For 14 crystals with the rock-salt structure, density and band gap were computed using PW91 in ABINIT 10.8.3, and the results are collected below.

| crystal | density (g/cm³) | band gap (eV) |
|---|---|---|
| LiCl | 2.05 | 6.2 |
| NaH | 1.39 | 3.8 |
| LiH | 0.82 | 3.1 |
| BaS | 4.25 | 2.2 |
| BaSe | 4.90 | 2.0 |
| ZnO | 6.72 | 0.8 |
| PbS | 7.37 | 0.5 |
| PbSe | 7.97 | 0.4 |
| InN | 8.19 | 0.0 |
| NbN | 8.19 | 0.0 |
| ScN | 4.27 | 0.0 |
| WN | 15.87 | 0.0 |
| HfN | 13.63 | 0.0 |
| TiN | 5.36 | 0.0 |

Broadly, where the band gap is larger, the density is lower. Compare PbS with ScN. The band gap of PbS is 0.5 eV, that of ScN 0.0 eV, and yet the density of PbS (7.37 g/cm³) is higher than that of ScN (4.27 g/cm³). At 15.87 g/cm³, the density of WN is the highest in the set, while LiH sits at the bottom with 0.82 g/cm³. Mean density: 9.25 g/cm³ for the 6 crystals that contain nitrogen, 4.43 g/cm³ for all others.

Usually PW91 gives band gaps below the measured ones.